Density and volume per atom of crystals of space group R-3c that contain sulfur

Calculated density and volume per atom for 9 crystals of space group R-3c that contain sulfur. Method: PET-MAD-S 1.6. Code: UPET 0.3.1. Not computed: mean atomic mass. It is fixed by the formula.

\begin{tabular}{lrrr}
\hline
crystal & mean atomic mass (u) & density (g/cm³) & volume per atom (Å³) \\
\hline
ScBS3 & 30.4 & 2.616 & 19.287 \\
ZrCdS3 & 60.0 & 4.447 & 22.389 \\
Fe2S3 & 41.6 & 5.110 & 13.509 \\
SO3 & 20.0 & 4.355 & 7.631 \\
LaAlS3 & 52.4 & 4.241 & 20.521 \\
Ga2S3 & 47.1 & 4.311 & 18.150 \\
ZrHgS3 & 77.6 & 5.675 & 22.707 \\
Al2S3 & 30.0 & 2.886 & 17.278 \\
In2S3 & 65.2 & 4.864 & 22.246 \\
\hline
\end{tabular}

The volume per atom of ZrHgS3 is the largest here, 22.707 Å³. That of SO3 is the smallest, 7.631 Å³. Trend: higher mean atomic mass, larger volume per atom. It holds for most rows, not all. Compare Fe2S3 and ScBS3. Fe2S3 has the higher mean atomic mass, 41.6 u against 30.4 u. But its volume per atom is smaller, 13.509 Å³ against 19.287 Å³. Series with one element swapped down its group: Al2S3 17.278 Å³, Ga2S3 18.150 Å³, In2S3 22.246 Å³. Each step raises volume per atom.